### Calculated band gaps for crystals of space group P4mm that contain oxygen

Here you will find calculated values of the band gaps for 11 crystals of space group P4mm that contain oxygen. The calculations were done with rev-vdW-DF2 in Quantum ESPRESSO. The column with the mean atomic mass is derived from the formula of each crystal rather than calculated.

```
crystal	mean atomic mass (u)	band gap (eV)
CdCuSn2O4	59.67	0.000
CuSn3O4	60.46	0.000
LiAsO2	28.46	1.293
ZnCdPb2O4	82.02	0.978
GaCuO2	41.32	0.000
LiBiO2	61.98	1.579
ZnCd2Sn3O6	61.86	0.000
CaCuSnO3	45.06	0.000
MgPb3O4	88.74	1.727
LiSbO2	40.17	1.398
LiPO2	17.48	0.622
```

There is no clear connection between the band gap and the mean atomic mass among these crystals. The 4 crystals that contain copper have a mean band gap of 0.000 eV, and the others one of 1.085 eV.